## Crystals of space group R3m that contain oxygen compared by minimum direct gaps

Here we compare 11 crystals of space group R3m that contain oxygen. We calculate their minimum direct gaps with HSE06, using VASP. The calculations start from crystal structures that PBE has already relaxed. The mean atomic mass does not come from the calculations. It follows from the formula.

```
crystal    mean atomic mass (u)  minimum direct gap (eV)
ScAlO3                       24                     6.07
SrHfO3                       63                     5.67
CaCO3                        20                     6.41
MgAlGaO4                     26                     4.44
HfTiPb2O6                    74                     4.30
SrZrO3                       45                     5.45
BaCO3                        39                     6.26
PbZrO3                       69                     4.17
Cu3AuSO                      73                     2.47
PbTiO3                       61                     3.70
Cu3AgSO                      58                     2.17
```

The minimum direct gap ranges from 2.17 eV for Cu3AgSO to 6.41 eV for CaCO3. Where the mean atomic mass is higher, the minimum direct gap tends to be smaller. Compare HfTiPb2O6 and Cu3AgSO. The mean atomic mass of HfTiPb2O6 is higher, 74 u against 58 u, but its minimum direct gap is larger: 4.30 eV against 2.17 eV. Compare also SrHfO3 and MgAlGaO4: the mean atomic mass is 63 u for SrHfO3 and 26 u for MgAlGaO4, so SrHfO3 has the higher mean atomic mass. The minimum direct gap, however, is larger for SrHfO3 (5.67 eV) than for MgAlGaO4 (4.44 eV). With a mean atomic mass of 74 u for HfTiPb2O6 and 73 u for Cu3AuSO, the two are close. Their minimum direct gap is not: 4.30 eV and 2.47 eV.